### Table: effective hole mass and volume per atom for crystals of two elements

The table lists effective hole mass and volume per atom for 12 crystals of two elements, calculated with PBEsol in SIESTA.

| crystal | structure | hole mass (mₑ) | volume per atom (Å³) |
|---|---|---|---|
| GeO2 | rutile | 1.3 | 9.7 |
| Si3N4 | P31c | 1.3 | 10.6 |
| Lu2O3 | R-3c | 1.4 | 13.4 |
| GeO2 | P4_12_12 | 2.5 | 14.0 |
| CaC2 | I4/mmm | 2.3 | 15.5 |
| Li3Sb | Fm-3m | 0.3 | 17.3 |
| Li2Se | antifluorite | 0.6 | 17.9 |
| Na3P | P6_3/mmc | 0.2 | 23.2 |
| SiSe2 | P4_12_12 | 0.5 | 25.4 |
| SiS2 | P6_222 | 0.9 | 26.3 |
| SnS2 | I-42d | 0.5 | 26.8 |
| Na3Sb | P6_3/mmc | 0.2 | 29.0 |

A larger effective hole mass mostly comes with a smaller volume per atom. Exceptions exist, among them SiS2 and Li3Sb. The effective hole mass of SiS2 is larger (0.9 mₑ versus 0.3 mₑ), while its volume per atom is larger (26.3 Å³ versus 17.3 Å³). Crystals that contain oxygen (3 in the table) average 1.7 mₑ in effective hole mass, against 0.8 mₑ for the others.